Computed formation energy, volume per atom and density in crystals of space group Cm

For this exercise I calculated the formation energy, volume per atom and density of 13 crystals of space group Cm with PET-MAD-S 1.6+D3(BJ), running UPET 0.3.1, and collected the results in the table below. I did not calculate the mean atomic mass. It comes directly from the chemical formula.

| crystal | mean atomic mass (u) | formation energy (eV/atom) | volume per atom (Å³) | density (g/cm³) |
|---|---|---|---|---|
| I3ClF12 | 40 | -1.305 | 16.250 | 4.1 |
| Ga3TeSe2 | 82 | -0.591 | 26.436 | 5.2 |
| AlGaIn2As4 | 78 | -0.432 | 25.103 | 5.2 |
| AlGa2In3Se3S3 | 70 | -0.733 | 25.232 | 4.6 |
| AlIn2BP4 | 49 | -0.221 | 20.275 | 4.0 |
| Mg3CdS4 | 39 | -1.511 | 22.992 | 2.8 |
| Bi4Sb2Te9 | 149 | -0.243 | 34.318 | 7.2 |
| AsPN2Cl4 | 34 | -0.478 | 23.477 | 2.4 |
| Ca2Mg4Bi3P | 84 | -0.782 | 27.284 | 5.1 |
| W2Se3S | 106 | -0.728 | 19.996 | 8.8 |
| GaAlAs2 | 62 | -0.518 | 22.521 | 4.5 |
| In4Te2SeS | 103 | -0.557 | 31.423 | 5.5 |
| Ca2Mg4Bi3As | 88 | -0.797 | 27.771 | 5.3 |

- Sorting the table by mean atomic mass does not bring the formation energy values into any recognizable order.
- Of all entries, AlIn2BP4 has the highest formation energy, at -0.221 eV/atom, and Mg3CdS4 the lowest, at -1.511 eV/atom.
- The 3 crystals that contain magnesium have a mean formation energy of -1.030 eV/atom. For the others the mean is -0.581 eV/atom.